The table lists the formation energy, maximum zone-centre phonon frequency without LO shift, volume per atom and Young's modulus of 9 crystals that contain palladium. All values were calculated with SevenNet-l3i5 in SevenNet.

```
crystal       structure  formation energy (eV/atom)  max. phonon at Γ, no LO shift (cm⁻¹)  volume per atom (Å³)  Young's modulus (GPa)
Sr2PdSe3           Immm                      -1.379                                   189                27.924                     52
PdRu3Si3Ge           Pm                      -0.517                                   396                14.312                    163
Co2Pd2Si3Ge          Pm                      -0.482                                   373                13.761                    110
Pd4SiGe3             Pm                      -0.476                                   305                16.314                     73
Ni3PdSi3Ge           Pm                      -0.456                                   366                13.244                    112
PdPtTe4          P2_1/c                      -0.314                                   156                25.139                     41
NiPd2Si6           Immm                      -0.286                                   336                15.240                     37
Fe3CoNiPd          Amm2                      -0.074                                   286                12.266                    158
Pd3Ru        Cu3Au type                       0.218                                   196                14.998                    158
```

Crystals with a larger volume per atom mostly have a lower Young's modulus. Not every pair follows the trend. For Sr2PdSe3, the volume per atom is 27.924 Å³ and the Young's modulus is 52 GPa. For NiPd2Si6, they are 15.240 Å³ and 37 GPa. So Sr2PdSe3 has the larger volume per atom but the higher Young's modulus. NiPd2Si6 and Pd3Ru have nearly the same volume per atom: 15.240 Å³ and 14.998 Å³. Their Young's moduli differ clearly: 37 GPa and 158 GPa.